Calculated with PBEsol in VASP 6.6.1, the lattice parameter b, lattice parameter a and density of states near the Fermi level of 10 crystals of space group Immm that contain nitrogen are collected in the table below.

```
crystal     b (Å)  a (Å)  DOS within 0.2 eV of the Fermi level (states/eV per atom)
La2Sc3N5     4.69   3.32                                                      0.088
Zr2MoN3      4.48   3.15                                                      0.423
Zr3Hf2C2N3   4.56   3.24                                                      0.250
Ti2Nb3CN4    4.32   3.05                                                      0.422
Hf3GaN2      5.01   3.21                                                      0.281
HfTi2V2N5    4.23   2.99                                                      0.628
Gd2TiN3      4.72   3.26                                                      0.290
HfTi2CN2     4.39   3.07                                                      0.326
Ti3V2N5      4.16   2.94                                                      0.612
Zr4TiN5      4.50   3.18                                                      0.347
```

The highest density of states near the Fermi level in the table belongs to HfTi2V2N5, at 0.628 states/eV per atom, and the lowest to La2Sc3N5, at 0.088 states/eV per atom. Crystals with a larger lattice parameter a mostly have a lower density of states near the Fermi level. Zr2MoN3 and Ti2Nb3CN4 run against this tendency: Zr2MoN3 has the larger lattice parameter a (3.15 Å against 3.05 Å), yet its density of states near the Fermi level is higher, 0.423 states/eV per atom against 0.422 states/eV per atom. Of the crystals listed, 6 contain titanium. Their mean density of states near the Fermi level is 0.438 states/eV per atom, while that of the others is 0.261 states/eV per atom.